## The maximum shift of a host atom and outward shift of the neighbours of point defects in crystals that contain potassium

The table covers 11 point defects in crystals that contain potassium. Its columns give the maximum shift of a host atom and outward shift of the neighbours, as calculated with SevenNet-l3i5 in SevenNet.

| crystal | crystal structure | defect | max. shift of a host atom (Å) | mean outward shift of neighbours (Å) |
|---|---|---|---|---|
| K2TaNbO6 | P4/mmm | O vacancy (next to 2 Nb), cell of 29 atoms | 0.142 | 0.14 |
| KMgP | P4/nmm | K vacancy, cell of 23 atoms | 0.145 | -0.05 |
| K2PdC2 | P-3m1 | Pd vacancy, cell of 29 atoms | 0.171 | 0.03 |
| RbKAl2F8 | Cmmm | F vacancy (site 1 of 3), cell of 23 atoms | 0.178 | 0.18 |
| K2TiF6 | P-3m1 | K vacancy, cell of 26 atoms | 0.200 | 0.06 |
| K3TaNb2O9 | P4mm | O vacancy (site 3 of 6), cell of 29 atoms | 0.213 | 0.09 |
| K4CdP2 | R-3m | K vacancy (10-fold site), cell of 27 atoms | 0.414 | -0.13 |
| KCrP2S7 | C2 | S vacancy (site 4 of 4), cell of 32 atoms | 0.512 | -0.31 |
| K2Ge2Pb2O7 | P-3 | O vacancy (2-fold site), cell of 25 atoms | 0.528 | -0.53 |
| KH3F4 | R-3c | F vacancy (next to 1 H), cell of 31 atoms | 0.857 | -0.86 |
| KNbO3 | Amm2 | Nb vacancy, cell of 29 atoms | 1.611 | -0.24 |

Among these crystals, the maximum shift of a host atom is largest for the Nb vacancy in KNbO3 and smallest for the O vacancy in K2TaNbO6. The values are 1.611 Å and 0.142 Å. The maximum shift of a host atom and the outward shift of the neighbours tend to move in opposite directions. A larger maximum shift of a host atom usually goes with a smaller outward shift of the neighbours. The O vacancy in K3TaNb2O9 and the K vacancy in KMgP are an exception. The O vacancy in K3TaNb2O9 has the larger maximum shift of a host atom (0.213 Å against 0.145 Å). Yet its outward shift of the neighbours is larger, at 0.09 Å against -0.05 Å.